## Sheets that contain selenium: electron affinity, minimum direct gap, ionisation energy and energy above the bulk

We calculated the electron affinity, minimum direct gap, ionisation energy and energy above the bulk of 8 sheets that contain selenium. The method was PBE+D3(BJ). The calculations ran in VASP.

| crystal | form | electron affinity (eV) | minimum direct gap (eV) | ionisation energy (eV) | energy above the bulk (J/m²) |
|---|---|---|---|---|---|
| Bi2Se2S | single layer | 4.989 | 1.285 | 6.0 | 0.39 |
| MgSbSe3 | 3 layers | 4.951 | 1.075 | 5.9 | 0.37 |
| Y2Se3 | 3 layers | 4.738 | 2.259 | 6.4 | 0.33 |
| SrSbSe3 | 2 layers | 4.628 | 1.599 | 6.0 | 0.27 |
| HfPt2Se6 | single layer | 4.442 | 0.971 | 5.2 | 0.49 |
| Bi4Te4SeS | single layer | 4.439 | 1.242 | 5.4 | 0.42 |
| AlAuSe2 | 4 layers | 4.336 | 0.413 | 4.7 | 0.42 |
| NbSeSBr2 | 2 layers | 3.799 | 1.367 | 5.2 | 0.31 |

Compare the minimum direct gap with the energy above the bulk. Where the minimum direct gap is larger, the energy above the bulk tends to be lower. Not every pair follows the trend. For Bi2Se2S, the minimum direct gap is 1.285 eV and the energy above the bulk is 0.39 J/m². For MgSbSe3, they are 1.075 eV and 0.37 J/m². So Bi2Se2S has the larger minimum direct gap but the higher energy above the bulk. The largest minimum direct gap in the table belongs to Y2Se3, at 2.259 eV. The smallest belongs to AlAuSe2, at 0.413 eV.